The table below lists the distance to the site's neighbours and change in volume per atom of 11 point defects in crystals that contain nitrogen, all calculated with r2SCAN in the unnamed plane-wave code.

| crystal | crystal structure | defect | mean distance to neighbours (Å) | change in volume (%) |
|---|---|---|---|---|
| WN | WC type | Bi-doped, cell of 36 atoms | 2.45 | 5.0 |
| Sc3GaN4 | R-3m | S-doped, cell of 32 atoms | 2.39 | 3.4 |
| TaCr3CN3 | P3m1 | Si-doped, cell of 32 atoms | 2.32 | 3.4 |
| TiNb3N4 | P-6m2 | Sn-doped, cell of 32 atoms | 2.30 | 2.0 |
| Hf3N4 | I-43d | Ca-doped, cell of 28 atoms | 2.43 | 1.0 |
| InN | zinc blende | 6.25% Zr | 2.09 | 0.5 |
| MoN | P6_3/mmc | 2.78% Na | 2.26 | 0.2 |
| Hf5N4 | R-3m | Zr-doped, cell of 36 atoms | 2.30 | 0.2 |
| In6PN5 | P3m1 | Sn-doped, cell of 48 atoms | 2.12 | 0.2 |
| Nb5C2N3 | Cm | Ta-doped, cell of 30 atoms | 2.23 | 0.0 |
| NbN | NiAs type | Co-doped, cell of 48 atoms | 2.22 | −0.5 |

The distance to the site's neighbours ranges from 2.09 Å for InN with 6.25% Zr up to 2.45 Å for Bi-doped WN. Where the distance to the site's neighbours is larger, the change in volume per atom tends to be larger too. With a distance to the site's neighbours of 2.23 Å, Ta-doped Nb5C2N3 outranks InN with 6.25% Zr at 2.09 Å. Its change in volume per atom, however, comes out smaller: 0.0 % for Ta-doped Nb5C2N3 against 0.5 % for InN with 6.25% Zr.